The table below lists the net spin moment per atom and Fermi velocity of 9 crystals that contain manganese, which I calculated with WC in FLEUR MaX-R8.1. For the structures I relied on a prior relaxation with PBE, a separate method from the one behind these numbers.

| crystal | net moment per atom (μB) | mean Fermi velocity (×10⁵ m/s) |
|---|---|---|
| MnCrTe2 (P4/mmm) | 2.15 | 5.677 |
| MnCrS2 (P4/mmm) | 2.05 | 5.399 |
| Mn2PI (P-6m2) | 1.90 | 2.805 |
| MnCoNiPd (Pmm2) | 1.57 | 2.855 |
| MnNi2 (I4/mmm) | 1.44 | 2.738 |
| MnNi2Pd (I4/mmm) | 1.24 | 2.019 |
| MnNi2Pt (Pmmm) | 1.18 | 2.213 |
| Mn2Ni (I4/mmm) | 0.75 | 2.459 |
| V2MnFe (P4/mmm) | 0.14 | 2.486 |

Where the net spin moment per atom is larger, the Fermi velocity is mostly higher as well. Compare MnNi2Pd and V2MnFe. The net spin moment per atom is 1.24 μB for MnNi2Pd and 0.14 μB for V2MnFe, the Fermi velocity 2.019 ×10⁵ m/s and 2.486 ×10⁵ m/s. Here the crystal with the larger net spin moment per atom has the lower Fermi velocity, contrary to the trend. The net spin moment per atom ranges from 0.14 μB for V2MnFe up to 2.15 μB for MnCrTe2.